Listed below are the calculated density of states near the Fermi level and maximum atomic spin moment of 20 point defects in crystals that contain iron. All values come from PBEsol calculations carried out in the unnamed code.

| crystal | crystal structure | defect | DOS within 0.4 eV of the Fermi level (states/eV per atom) | max. spin moment of an atom (μB) |
|---|---|---|---|---|
| Fe4CoNi2Pd | Amm2 | Pd vacancy, cell of 31 atoms | 1.011 | 2.7 |
| MnFe3 | P4/mmm | Fe vacancy (next to 4 Fe and 4 Mn), cell of 31 atoms | 1.172 | 2.4 |
| FeCo | CsCl type | 3.7% Sc | 0.833 | 2.8 |
| Fe6Co3Ni2Pd | Cmmm | Ni-on-Fe antisite (next to 4 Co, 4 Fe and 4 Ni), cell of 24 atoms | 0.990 | 2.7 |
| FeNi6Pt | P4/mmm | Fe-on-Ni antisite (next to 8 Ni and 4 Pt), cell of 32 atoms | 1.137 | 2.8 |
| FeNi2Ge | P4/mmm | 25% Bi | 0.938 | 2.1 |
| ThFe2Si2 | I4/mmm | Si vacancy, cell of 24 atoms | 0.809 | 1.1 |
| Fe3Ag | Cu3Au type | Fe vacancy, cell of 31 atoms | 0.986 | 2.7 |
| Fe2Co3Cu3 | P4mm | Co vacancy (next to 4 Co, 4 Cu and 4 Fe), cell of 31 atoms | 0.829 | 2.6 |
| FeCo2Ge | Heusler | Al-doped, cell of 32 atoms | 1.041 | 2.8 |
| FeNi3 | Cu3Au type | Na-doped, cell of 32 atoms | 0.855 | 2.9 |
| Fe8CoNi7 | P2/m | 14.3% Cu | 0.860 | 2.5 |
| TiFeO3 | R-3 | Fe interstitial, cell of 41 atoms | 0.386 | 3.2 |
| MnAlFeAu | F-43m | Au vacancy, cell of 31 atoms | 0.713 | 3.0 |
| FeNi | C2 | 16.7% Co | 1.016 | 2.6 |
| LaFeO3 | Pnma | S-doped, cell of 40 atoms | 0.526 | 3.1 |
| KFe2As2 | I4/mmm | K vacancy, cell of 24 atoms | 0.811 | 1.2 |
| FeNiB2 | I-4m2 | Fe vacancy, cell of 31 atoms | 0.491 | 0.9 |
| Fe3Ni4Pd3Pt2 | P2/m | Au-doped, cell of 24 atoms | 0.930 | 3.1 |
| FeCo5 | Cm | 3.33% Ru | 1.284 | 2.3 |

The maximum atomic spin moment and the density of states near the Fermi level show no clear relation in this table. The maximum atomic spin moment is largest for the Fe interstitial in TiFeO3, at 3.2 μB, and smallest for the Fe vacancy in FeNiB2, at 0.9 μB.